# Calculated values for crystals of two elements: minimum direct gaps

Here we turn to 8 crystals of two elements. Their minimum direct gaps, as listed in the table, come from calculations with revPBE+D3 performed in GPAW. For the structures themselves, a prior relaxation with PBE was used. As for the mean atomic mass, it follows from the formula alone and is not a product of the calculations.

| crystal | structure | minimum direct gap (eV) | mean atomic mass (u) |
|---|---|---|---|
| Na2S | antifluorite | 2.66 | 26.01 |
| ZnS | zinc blende | 2.13 | 48.72 |
| SnC | zinc blende | 0.75 | 65.36 |
| In2O3 | C2/m | 0.85 | 55.53 |
| Cu2Te | C2/c | 0.40 | 84.90 |
| Si3N4 | P6_3/m | 4.51 | 20.04 |
| Ga2O3 | C2/m | 2.10 | 37.49 |
| GaP | wurtzite | 1.41 | 50.35 |

The table shows a general tendency for the minimum direct gap to decrease with increasing mean atomic mass, even if individual crystals depart from it. Counter to this trend, the mean atomic mass of ZnS (48.72 u) is higher than that of Ga2O3 (37.49 u), and yet the minimum direct gap of ZnS (2.13 eV) is larger than that of Ga2O3 (2.10 eV). The largest minimum direct gap in the table, 4.51 eV, belongs to Si3N4, whereas Cu2Te has the smallest, 0.40 eV.